The maximum shift of a host atom, outward shift of the neighbours and gap between filled and empty levels of 14 point defects in crystals that contain selenium were calculated with r2SCAN+rVV10 in the unnamed plane-wave code and are gathered in the table that follows.

```
crystal	crystal structure	defect	max. shift of a host atom (Å)	mean outward shift of neighbours (Å)	gap between filled and empty levels (eV)
ZnHgSeS	P3m1	Hg vacancy (next to 3 S and 1 Se), cell of 31 atoms	0.3	-0.3	0.000
ZnCdSeS	Pmm2	Zn-on-Cd antisite, +0.75% biaxial strain in the (100) plane, cell of 32 atoms	0.2	-0.2	1.407
WSe2	P6_3/mmc	W-on-Se antisite, cell of 24 atoms	0.2	-0.2	0.000
GaIn3Se4	P3m1	Ga-on-In antisite (site 3 of 3), cell of 32 atoms	0.2	-0.1	0.802
W4Te7Se	Cm	Se-on-Te antisite (site 3 of 7), cell of 24 atoms	0.1	-0.1	0.861
W3MoTe4Se4	Pm	Te vacancy (site 1 of 4), cell of 23 atoms	0.1	-0.1	0.000
PtSn3Se8	P-3m1	Se vacancy (site 3 of 4), cell of 35 atoms	0.1	0.0	0.000
Pb6Te2Se3S	C2/m	Se-on-Pb antisite (site 2 of 2), cell of 36 atoms	0.4	0.0	0.648
Pb2SeS	P2/m	Pb vacancy (site 2 of 4), cell of 23 atoms	0.2	0.1	0.000
Zn3Te2Se	I-4m2	Te-on-Se antisite, cell of 30 atoms	0.1	0.1	1.710
Ga2Se3	I4_1md	Se-on-Ga antisite, cell of 40 atoms	0.5	0.2	0.740
Ge4SnTe4Se	R3m	Te-on-Ge antisite (site 3 of 4), cell of 30 atoms	0.4	0.2	0.000
Ge2Sb4Te7Se	Cm	Se-on-Ge antisite (site 2 of 2), cell of 28 atoms	0.3	0.3	0.210
GeSnTeSe	Pm	Se-on-Ge antisite (next to 1 Se and 2 Te), cell of 32 atoms	0.5	0.3	0.223
```

A mean gap between filled and empty levels of 1.039 eV is found for the 3 crystals that contain zinc, compared with 0.317 eV for all other entries. Across these crystals, knowing the gap between filled and empty levels says little about the maximum shift of a host atom.